# Densities of states near the Fermi level across crystals that contain nitrogen

Below are calculated values of the densities of states near the Fermi level for 11 crystals that contain nitrogen. The method throughout was r2SCAN, run in VASP. The crystal structures had been relaxed beforehand with LDA. No calculation was needed for the mean atomic mass, which is fixed by the formula.

```
crystal	structure	mean atomic mass (u)	DOS within 0.2 eV of the Fermi level (states/eV per atom)
MnMoN2	P6_3/mmc	45	0.3
Zr2HfN3	P-3m1	67	0.3
LaNiBN	P4/nmm	56	0.4
HfNb2WN4	P2/m	76	0.4
ZrHf3N4	Imm2	85	0.2
ZrCr4N5	I4/mmm	37	0.2
MgGeSn2N4	I-4	49	0.1
Cu2IN	I-4m2	67	0.6
TaN	WC type	97	0.0
Hf2CN	P-3m1	96	0.3
V6SbN2	P312	51	0.8
```

The highest density of states near the Fermi level in the table belongs to V6SbN2 (0.8 states/eV per atom), and the lowest to TaN (0.0 states/eV per atom). No obvious pattern links the mean atomic mass of these crystals to their density of states near the Fermi level.